Calculations with WC in ABINIT gave the minimum direct gaps of 9 crystals that contain rubidium, which are listed here. Structural relaxation preceded these calculations and was carried out with PBEsol. The mean atomic mass in the table is taken from the chemical formula, not from the calculations.

| crystal | minimum direct gap (eV) | mean atomic mass (u) |
|---|---|---|
| RbLiMgF4 (P4/mmm) | 5.7 | 28 |
| Rb3TaO8 (I-42m) | 3.4 | 47 |
| CsRbScTlCl6 (F-43m) | 3.2 | 68 |
| CsRbYTlCl6 (F-43m) | 3.9 | 72 |
| CsRbTlSbCl6 (F-43m) | 1.2 | 76 |
| CsRbTlBiCl6 (F-43m) | 1.7 | 84 |
| RbGeI2Br (Cm) | 0.8 | 98 |
| CsRbZrI3Br3 (C2) | 1.9 | 103 |
| CsRbSnI3Br3 (C2) | 0.6 | 106 |

Crystals with a higher mean atomic mass tend to have a smaller minimum direct gap. The tendency does not hold for CsRbZrI3Br3 and CsRbTlSbCl6. Although CsRbZrI3Br3 has the higher mean atomic mass, 103 u compared with 76 u, its minimum direct gap of 1.9 eV is larger than the 1.2 eV of CsRbTlSbCl6. For the 3 crystals that contain bromine, the mean minimum direct gap is 1.1 eV. For the remaining crystals it is 3.2 eV. At 5.7 eV, the minimum direct gap of RbLiMgF4 is the largest in the set. That of CsRbSnI3Br3, 0.6 eV, is the smallest.